# Density of states near the Fermi level, formation energy and density of crystals that contain hafnium

PBEsol calculations with VASP 6.6.1 were performed for 11 crystals that contain hafnium, and the resulting density of states near the Fermi level, formation energy and density are given in the table.

| crystal | DOS within 0.2 eV of the Fermi level (states/eV per atom) | formation energy (eV/atom) | density (g/cm³) |
|---|---|---|---|
| HfNiSi2Ge2 (C2) | 0.546 | -0.15 | 8.002 |
| HfV2PbO6 (Fm-3m) | 0.567 | -2.00 | 8.937 |
| Zr3Hf2In (P-6m2) | 0.876 | -0.08 | 9.285 |
| ScHfN2 (R-3m) | 0.222 | -2.12 | 9.290 |
| Hf2Ti3N5 (R-3m) | 0.372 | -1.94 | 9.341 |
| ZrHfC2 (P4/nmm) | 0.144 | -0.98 | 9.776 |
| ZrHf2TiN4 (I4/mmm) | 0.355 | -1.95 | 10.403 |
| ZrHf2C3 (I4/mmm) | 0.139 | -1.00 | 10.821 |
| HfSn (CsCl type) | 1.298 | -0.16 | 11.529 |
| ZrHf4N5 (Immm) | 0.283 | -1.98 | 12.730 |
| Hf2Ir (I4/mcm) | 0.944 | -0.71 | 15.764 |

The densities are not ordered in any evident manner by the formation energies. The highest density is found for Hf2Ir (15.764 g/cm³), the lowest for HfNiSi2Ge2 (8.002 g/cm³).